Worked example: volume per atom, density, formation energy and minimum direct gap of crystals of three elements

The table below lists the volume per atom, density, formation energy and minimum direct gap of 11 crystals of three elements, all calculated with PBEsol in VASP 6.6.1.

| crystal | volume per atom (Å³) | density (g/cm³) | formation energy (eV/atom) | minimum direct gap (eV) |
|---|---|---|---|---|
| Y3NbO7 (Cmcm) | 12.8 | 5.564 | -3.4552 | 2.97 |
| Na3InF6 (P2_1/c) | 13.6 | 3.644 | -2.6929 | 5.25 |
| Si3SnO8 (C2) | 15.6 | 2.929 | -2.4958 | 3.52 |
| VPO5 (C2/m) | 11.8 | 3.249 | -2.3157 | 1.97 |
| AlGa3O6 (R3) | 9.4 | 5.849 | -2.2508 | 3.48 |
| Mg5SeS4 (Imm2) | 23.2 | 2.352 | -1.3698 | 2.81 |
| NaCoO2 (R3m) | 9.4 | 5.028 | -1.3667 | 0.88 |
| Sr2GeTe3 (P-3m1) | 32.6 | 5.350 | -1.1287 | 0.94 |
| NbAlFe2 (Heusler) | 12.5 | 7.692 | -0.4421 | 0.19 |
| YIn5N6 (P31m) | 15.9 | 6.521 | -0.2898 | 0.52 |
| Si4Ge5Sn (I-4) | 22.5 | 4.395 | 0.0278 | 1.14 |

The formation energy ranges from -3.4552 eV/atom for Y3NbO7 up to 0.0278 eV/atom for Si4Ge5Sn. There is a general tendency for the minimum direct gap to be smaller in crystals whose formation energy is higher, even if not every pair follows it. One exception is Si3SnO8 compared with Y3NbO7. Its formation energy of -2.4958 eV/atom exceeds the -3.4552 eV/atom of Y3NbO7, while its minimum direct gap of 3.52 eV is larger than the 2.97 eV of Y3NbO7. Averaging the formation energy over the 5 crystals that contain oxygen gives -2.3768 eV/atom, compared with -0.9826 eV/atom for the rest.